**Density of states near the Fermi level and maximum atomic spin moment across a set of films with (001) faces**

Calculated with revPBE in FLEUR, the density of states near the Fermi level and maximum atomic spin moment of 7 films with (001) faces are collected in the table below. The crystal structures had been relaxed with PBEsol before these calculations.

```
crystal       crystal structure                    film  DOS within 0.2 eV of the Fermi level (states/eV per atom)  max. spin moment of an atom (μB)
Mn2CdO3(001)                  –  7 Å, Mn at the surface                                                        0.1                              4.43
FeB(001)                   Pnma                   7.9 Å                                                        0.6                              1.96
Mn2PtIr(001)               C2/m                   4.3 Å                                                        1.1                              3.53
FeCo(001)                     –  8 Å, Fe at the surface                                                        1.2                              2.63
Co(001)                     fcc                   5.2 Å                                                        1.4                              1.89
MnCo(001)                     –  8 Å, Mn at the surface                                                        1.5                              2.56
CoRu(001)                     –  8 Å, Ru at the surface                                                        1.7                              1.77
```

Of all entries, CoRu(001) shows the highest density of states near the Fermi level and Mn2CdO3(001) the lowest, with 1.7 states/eV per atom and 0.1 states/eV per atom respectively. Taken over the whole table, a lower density of states near the Fermi level is mostly found together with a larger maximum atomic spin moment. The tendency does not hold for FeCo(001) and FeB(001). Of the two, FeCo(001) has the larger maximum atomic spin moment (2.63 μB against 1.96 μB), while its density of states near the Fermi level is higher: 1.2 states/eV per atom against 0.6 states/eV per atom. On average, the density of states near the Fermi level is 1.4 states/eV per atom for the 4 crystals that contain cobalt and 0.6 states/eV per atom for the rest.